## Crystals that contain tellurium and their band gap, density and mean nearest-neighbour distance

Here we have 9 crystals that contain tellurium, and for each one the table lists the band gap, density and mean nearest-neighbour distance, which we calculated with PBEsol in the unnamed code.

| crystal | structure | band gap (eV) | density (g/cm³) | mean nearest-neighbour distance (Å) |
|---|---|---|---|---|
| Ca2TeSe | P-6m2 | 1.54 | 4.2 | 3.0303 |
| Na2Cu2TeO6 | C2/m | 0.75 | 4.8 | 2.0108 |
| MgCd2Te3 | Pm | 1.15 | 5.2 | 2.7957 |
| Mg4Cd5HgTe10 | C222 | 1.07 | 5.2 | 2.7957 |
| Ba3Zr2Te7 | I4/mmm | 0.00 | 5.7 | 2.9864 |
| InTlTe5 | C2 | 0.21 | 6.8 | 2.8713 |
| ZnTe | NiAs type | 0.00 | 7.0 | 2.8369 |
| CuGeTe2 | P4/mmm | 0.00 | 7.3 | 2.7953 |
| Hg3Te2Se | P3m1 | 0.00 | 8.0 | 2.7353 |

If you sort by density, the band gap mostly goes down, so a higher density tends to come with a smaller band gap. If you compare MgCd2Te3 with Na2Cu2TeO6, it goes against the trend. MgCd2Te3 has the higher density (5.2 g/cm³ against 4.8 g/cm³), and still its band gap (1.15 eV) is larger than that of Na2Cu2TeO6 (0.75 eV).